Here we have 12 point defects in crystals that contain aluminium. For each one the table gives the gap between filled and empty levels and maximum atomic spin moment. These are calculated values, from HSE06+D3(BJ) runs in VASP. The crystal structures were relaxed beforehand, with PBE.

```
crystal,crystal structure,defect,gap between filled and empty levels (eV),max. spin moment of an atom (μB)
AlCl3,–,"25% Ge, sheet",1.04,0.291
AlGaS3,C2/m,"Ga vacancy, cell of 29 atoms",0.81,0.400
AlGa2SbAs2,Cm,"As-on-Al antisite (site 1 of 2), cell of 36 atoms",0.63,0.000
AlN,–,"N vacancy, sheet, cell of 31 atoms",0.60,0.027
InAlN2,Pmc2_1,"Cd-doped, +0.8% biaxial strain in the (001) plane, cell of 32 atoms",0.58,0.283
Al2AsP,R3m,"Al vacancy (next to 1 As and 3 P), cell of 27 atoms",0.53,0.294
AlInS3,R-3,12.5% Cd,0.29,0.088
AlGa5As6,R3,"Al vacancy, cell of 47 atoms",0.00,0.088
AlInCu2O4,Pnnm,"In vacancy, cell of 31 atoms",0.00,0.412
MgAlGaO4,R3m,25% N,0.00,0.718
Al5AsP4,R3m,"P vacancy (site 1 of 4), cell of 29 atoms",0.00,0.096
AlInAsP,P3m1,"In vacancy, cell of 35 atoms",0.00,0.127
```

The maximum atomic spin moment of AlCl3 with 25% Ge is 0.291 μB. That of the Al vacancy in Al2AsP is 0.294 μB, almost the same. The gap between filled and empty levels values are 1.04 eV and 0.53 eV. These differ clearly. In this table, knowing the maximum atomic spin moment of a crystal tells you little about its gap between filled and empty levels. The two are not clearly linked.